The table below gives the density and mean nearest-neighbour distance of 6 crystals of space group P4_2/nmc, calculated with SevenNet-0+D3(BJ) in SevenNet 0.13.0. The mean atomic mass follows from the formula of each crystal and was not calculated.

| crystal | mean atomic mass (u) | density (g/cm³) | mean nearest-neighbour distance (Å) |
|---|---|---|---|
| HfO2 | 70.16 | 10.6 | 2.0665 |
| ZrSe2 | 83.06 | 6.0 | 2.7708 |
| ZrO2 | 41.07 | 5.9 | 2.0946 |
| TiO2 | 26.62 | 4.5 | 1.9026 |
| CdCl2 | 61.10 | 4.1 | 2.5328 |
| ZnCl2 | 45.43 | 3.1 | 2.2922 |

On the whole, mean atomic mass and mean nearest-neighbour distance move in the same direction here. Crystals with a higher mean atomic mass mostly show a larger mean nearest-neighbour distance. A counterexample is HfO2, which has a higher mean atomic mass than ZnCl2 (70.16 u against 45.43 u) and still a mean nearest-neighbour distance that is smaller (2.0665 Å against 2.2922 Å).